Crystals that contain nitrogen and their computed mean nearest-neighbour distance, density and Fermi velocity

Here we have 15 crystals that contain nitrogen. Their mean nearest-neighbour distance, density and Fermi velocity were computed with LDA, using CP2K. The mean atomic mass simply comes from the formula and is not an output of the calculations.

| crystal | structure | mean nearest-neighbour distance (Å) | density (g/cm³) | mean atomic mass (u) | mean Fermi velocity (×10⁵ m/s) |
|---|---|---|---|---|---|
| BSi2N | Pmm2 | 1.7719 | 3.2 | 20 | 8.21 |
| Al2PN | R-3m | 2.2017 | 3.6 | 25 | 8.49 |
| BN | WC type | 1.7908 | 3.6 | 12 | 8.83 |
| TiAlN2 | P4/mmm | 2.0451 | 4.9 | 26 | 6.83 |
| GaBAsN | P3m1 | 2.0677 | 5.1 | 42 | 10.52 |
| B2SbN | Cm | 1.6787 | 5.3 | 39 | 6.93 |
| TiN | rock salt | 2.0859 | 5.7 | 31 | 7.56 |
| Ga2PN | R-3m | 2.2712 | 6.0 | 46 | 8.81 |
| In2SbN | P-4m2 | 2.3625 | 6.5 | 91 | 5.25 |
| VN | WC type | 2.0282 | 6.6 | 32 | 2.58 |
| ZrTiN2 | P4/mmm | 2.1798 | 6.6 | 42 | 7.55 |
| ZrCrN2 | P4/mmm | 2.1589 | 6.9 | 43 | 5.96 |
| Zr2CN | P-3m1 | 2.2878 | 7.2 | 52 | 4.96 |
| TiMoN2 | P-6m2 | 2.1278 | 7.5 | 43 | 2.12 |
| VMoN2 | P-3m1 | 2.0668 | 8.1 | 44 | 5.15 |

If you compare crystals two at a time, the one with the higher density mostly has the lower Fermi velocity. The tendency does not hold for GaBAsN compared with BSi2N. Although the density of GaBAsN is higher, at 5.1 g/cm³ against 3.2 g/cm³, its Fermi velocity of 10.52 ×10⁵ m/s is higher than the 8.21 ×10⁵ m/s of BSi2N. TiAlN2 and Ga2PN form one more exception. Although Ga2PN has the higher density (6.0 g/cm³, compared with 4.9 g/cm³ for TiAlN2), the Fermi velocity of Ga2PN is higher, at 8.81 ×10⁵ m/s against 6.83 ×10⁵ m/s. LDA usually gives volumes slightly smaller than measured, and so densities slightly too high.